## Ionisation energy, electron affinity and minimum direct gap for films with (001) faces

The table lists ionisation energy, electron affinity and minimum direct gap for 16 films with (001) faces, calculated with r2SCAN in VASP.

```
crystal     crystal structure              film  ionisation energy (eV)  electron affinity (eV)  minimum direct gap (eV)
GeO2(001)            P4_12_12            14.4 Å                     8.3                   5.614                     2.73
MgF2(001)              rutile             4.5 Å                     7.9                   1.371                     6.61
Ta2O5(001)               C2/c             5.4 Å                     7.8                   4.665                     3.23
TiO2(001)                Pbcn             4.9 Å                     7.3                   4.436                     2.83
CaCl2(001)               Pnnm             6.2 Å                     6.8                   1.373                     5.53
CsI3(001)                Pnma            15.7 Å                     6.2                   4.042                     2.19
CsCl(001)           rock salt             7.1 Å                     6.0                   0.643                     5.39
MgSe(001)           rock salt             8.2 Å                     5.6                   3.120                     3.04
Si(001)               diamond   6.8 Å, H-capped                     5.5                   3.546                     1.93
RuS2(001)                Pa-3            11.2 Å                     5.2                   4.050                     1.24
CaSe(001)           rock salt            14.7 Å                     5.0                   2.359                     2.64
GeSn(001)                Pmma  12.3 Å, H-capped                     4.7                   4.519                     0.17
BaO2(001)              I4/mmm             6.8 Å                     4.6                   1.636                     3.01
BaSe(001)           rock salt            10.0 Å                     4.4                   2.027                     2.40
LiH(001)            rock salt             4.0 Å                     4.3                   1.544                     4.38
C(001)                   Ia-3   4.5 Å, H-capped                     4.0                   0.736                     3.31
```

As electron affinity rises, minimum direct gap mostly falls. Ta2O5(001) and BaSe(001) break the pattern. The electron affinity of Ta2O5(001) is larger (4.665 eV against 2.027 eV), but its minimum direct gap is larger (3.23 eV against 2.40 eV). Minimum direct gap ranges from 0.17 eV for GeSn(001) to 6.61 eV for MgF2(001).